The table lists the outward shift of the neighbours and maximum shift of a host atom of 9 iron vacancies, calculated with PET-OMat-S in UPET.

```
crystal  crystal structure                                                defect  mean outward shift of neighbours (Å)  max. shift of a host atom (Å)
GaFe6Bi              P-6m2            Fe vacancy (site 1 of 2), cell of 23 atoms                                  0.00                           0.22
FeSbO4                Cmmm                          Fe vacancy, cell of 23 atoms                                  0.08                           0.15
FeAs2                 Pnnm                          Fe vacancy, cell of 23 atoms                                 −0.05                           0.13
Al2Fe                 Fddd                          Fe vacancy, cell of 47 atoms                                  0.00                           0.11
Fe7Pt                Im-3m  Fe vacancy (next to 6 Fe and 2 Pt), cell of 31 atoms                                 −0.05                           0.10
Fe3CoB4               Amm2            Fe vacancy (site 1 of 2), cell of 23 atoms                                 −0.03                           0.05
Fe6AuPt             P4/mmm  Fe vacancy (next to 8 Fe and 4 Pt), cell of 31 atoms                                 −0.04                           0.05
Zr2Fe               I4/mcm                          Fe vacancy, cell of 23 atoms                                  0.04                           0.05
ZrHfFe4              P-6m2            Fe vacancy (site 3 of 3), cell of 35 atoms                                 −0.01                           0.03
```

The outward shift of the neighbours does not follow the maximum shift of a host atom in any clear way here.